For this part of the work we calculated the mean nearest-neighbour distance, density and maximum zone-centre phonon frequency without LO shift of 12 crystals that contain tin, using PBEsol as implemented in the unnamed plane-wave code, and the results are collected in the table below.

| crystal | mean nearest-neighbour distance (Å) | density (g/cm³) | max. phonon at Γ, no LO shift (cm⁻¹) |
|---|---|---|---|
| TiSnO4 (Cmmm) | 1.9784 | 5.667 | 761.1 |
| In2AuSn (P-6m2) | 2.9263 | 9.546 | 138.8 |
| SnPb3S4 (C2/m) | 2.9039 | 7.167 | 231.7 |
| SnPb6Te7 (R-3m) | 3.2048 | 8.083 | 126.6 |
| Mg2SiSnN4 (I-4) | 1.8849 | 4.275 | 768.1 |
| CaSnO3 (cubic perovskite) | 2.1761 | 5.288 | 738.9 |
| Si3Sn (P2_1/m) | 2.4153 | 3.676 | 476.0 |
| HfSnO4 (Cm) | 1.9903 | 6.982 | 853.6 |
| Ge3Sn (P3m1) | 2.5192 | 5.442 | 266.4 |
| NiPd2Sn (Heusler) | 2.6781 | 10.957 | 193.6 |
| MgAuSn (P6_3mc) | 2.7502 | 8.574 | 217.0 |
| GeSn4Te5 (R-3m) | 3.0922 | 6.572 | 145.5 |

Looking across the table, the density and the maximum zone-centre phonon frequency without LO shift mostly move in opposite directions, so that a higher density usually comes with a lower maximum zone-centre phonon frequency without LO shift. Against this trend, HfSnO4 combines a higher density than Si3Sn (6.982 g/cm³ versus 3.676 g/cm³) with a maximum zone-centre phonon frequency without LO shift that is higher (853.6 cm⁻¹ versus 476.0 cm⁻¹). Among these crystals, NiPd2Sn has the highest density, at 10.957 g/cm³, while Si3Sn has the lowest, at 3.676 g/cm³.